Table of outward shift of the neighbours, defect formation energy and density of states near the Fermi level for silicon vacancies

For 9 silicon vacancies I calculated the outward shift of the neighbours, defect formation energy and density of states near the Fermi level with PBEsol, using VASP. The results are in the table below.

```
crystal     crystal structure                                                      defect  mean outward shift of neighbours (Å)  defect formation energy (eV)  DOS within 0.4 eV of the Fermi level (states/eV per atom)
Si4GeC3                  Amm2                  Si vacancy (next to 2 C), cell of 31 atoms                                   0.1                          0.03                                                       0.15
Si3C                     R-3m                 Si vacancy (next to 4 Si), cell of 31 atoms                                  -0.4                         -1.23                                                       0.21
Si7Ge6C                   R3m                  Si vacancy (site 3 of 7), cell of 41 atoms                                   0.5                          0.68                                                       0.22
PdPt7Si7Ge                 Pm                  Si vacancy (site 4 of 5), cell of 31 atoms                                   0.0                          1.19                                                       0.24
WSi4C5                    R3m                  Si vacancy (site 2 of 4), cell of 39 atoms                                   0.2                          6.79                                                       0.25
HfTiSi3Ge                  Cm  Si vacancy (next to 1 Ge, 1 Si and 4 Ti), cell of 23 atoms                                  -0.1                          0.93                                                       0.31
W4MoSi10                 Immm   Si vacancy (next to 1 Mo, 5 Si and 4 W), cell of 29 atoms                                   0.0                          2.92                                                       0.33
W2MoSi6                  Fmmm   Si vacancy (next to 1 Mo, 5 Si and 4 W), cell of 26 atoms                                   0.0                          3.08                                                       0.35
WMoSi4                 P2_1/m   Si vacancy (next to 3 Mo, 5 Si and 2 W), cell of 23 atoms                                   0.0                          3.21                                                       0.38
```

Defect formation energy ranges from -1.23 eV for the Si vacancy in Si3C up to 6.79 eV for the Si vacancy in WSi4C5. Sorting by defect formation energy puts the crystals roughly, but not exactly, in order of rising density of states near the Fermi level.

One exception is the Si vacancy in WSi4C5: its defect formation energy is higher than that of the Si vacancy in W4MoSi10 (6.79 eV against 2.92 eV), yet its density of states near the Fermi level is lower (0.25 states/eV per atom against 0.33 states/eV per atom). The 4 crystals that contain tungsten have a mean defect formation energy of 4.00 eV. The others average 0.32 eV.

All defects here are neutral. Their energies refer to exchanging atoms with the pure elements.